Table of surface energy, mean nearest-neighbour distance and band gap for films that contain selenium

This table contains 6 films that contain selenium. For each, the surface energy, mean nearest-neighbour distance and band gap were calculated with PBE+D3 in SIESTA.

```
crystal,crystal structure,film,surface energy (J/m²),mean nearest-neighbour distance (Å),band gap (eV)
ZnCdTeSe(11-20),R3m,6.4 Å,0.5,2.563,1.641
ZnSe(110),zinc blende,4.0 Å,0.5,2.432,2.654
MgZn3CdSe5(11-20),R3m,4.1 Å,0.5,2.461,2.696
CdHgSeS(11-20),R3m,8.5 Å,0.4,2.552,1.217
MgZnSe2(11-20),R3m,6.2 Å,0.7,2.480,2.432
Cd4SeS3(010),Cm,10.6 Å,0.5,2.534,1.813
```

- Of all entries, ZnCdTeSe(11-20) has the largest mean nearest-neighbour distance (2.563 Å) and ZnSe(110) the smallest mean nearest-neighbour distance (2.432 Å).
- Ordering the crystals by mean nearest-neighbour distance shows that the band gap is generally smaller where the mean nearest-neighbour distance is larger.
- The tendency does not hold for ZnCdTeSe(11-20) compared with CdHgSeS(11-20). Although the mean nearest-neighbour distance of ZnCdTeSe(11-20) is larger, at 2.563 Å against 2.552 Å, its band gap of 1.641 eV is larger than the 1.217 eV of CdHgSeS(11-20).